### Net spin moments per atom in a set of crystals of three elements

Using VASP at the r2SCAN level, I obtained the net spin moments per atom for 12 crystals of three elements, as tabulated below. The geometries come from an earlier relaxation with rev-vdW-DF2, not from the method used for the properties. The column of mean atomic masses reflects only the composition given by each formula, not the calculations.

```
crystal	structure	net moment per atom (μB)	mean atomic mass (u)
NiPS3	C2/m	0.00	37
MnBiSe3	C2/m	0.00	100
VSn2S6	P-3m1	0.11	53
MnFeBr6	R3	0.12	74
NbFeS4	P2/m	0.18	46
Cu2NCl	P-6m2	0.27	44
NbFeTe4	P2/m	0.37	110
MoSnCl4	P2/m	0.40	59
MnPtS4	P2/m	0.50	63
MnGeO3	R-3	0.60	35
Ni2BrCl3	C2/m	0.67	51
Eu2ZnSe3	I4/mmm	2.26	101
```

I find no clear relation between the net spin moment per atom and the mean atomic mass in this set.